**Calculated band gap, formation energy and mean nearest-neighbour distance for crystals of space group P1**

These 13 crystals of space group P1 are listed with their band gap, formation energy and mean nearest-neighbour distance, which we calculated with AM05 in SIESTA 5.4.2.

| crystal | band gap (eV) | formation energy (eV/atom) | mean nearest-neighbour distance (Å) |
|---|---|---|---|
| NbVZnCdO7 | 2.74 | -2.06 | 1.835 |
| Ag4SiGeS6 | 0.75 | -0.32 | 2.276 |
| In4As2PN | 0.00 | -0.08 | 2.400 |
| MgTiS3 | 0.19 | -1.23 | 2.367 |
| La2B4BrClO8 | 3.94 | -2.72 | 1.679 |
| Si10Ge5Sn | 0.46 | 0.04 | 2.390 |
| SiO2 | 6.08 | -2.69 | 1.629 |
| K8TiPbO8 | 1.83 | -1.80 | 2.269 |
| Li4SiGeS6 | 2.46 | -1.03 | 2.237 |
| Cu4SiGeS6 | 0.48 | -0.41 | 2.211 |
| AlGa2SbAs2 | 0.50 | -0.27 | 2.498 |
| Sr4Hf4Pb4BiAs | 0.00 | -0.37 | 2.916 |
| Al5GaSb2As4 | 1.05 | -0.29 | 2.501 |

Sr4Hf4Pb4BiAs has the largest mean nearest-neighbour distance in the table, 2.916 Å, while SiO2 has the smallest, 1.629 Å. As the formation energy goes up, the mean nearest-neighbour distance mostly goes up with it.

The trend fails for Si10Ge5Sn and Sr4Hf4Pb4BiAs. Si10Ge5Sn leads in formation energy, 0.04 eV/atom to -0.37 eV/atom, and yet its mean nearest-neighbour distance of 2.390 Å is smaller than the 2.916 Å of Sr4Hf4Pb4BiAs. In4As2PN and Al5GaSb2As4 break the trend too: In4As2PN has the higher formation energy, -0.08 eV/atom against -0.29 eV/atom, yet its mean nearest-neighbour distance is smaller, 2.400 Å against 2.501 Å.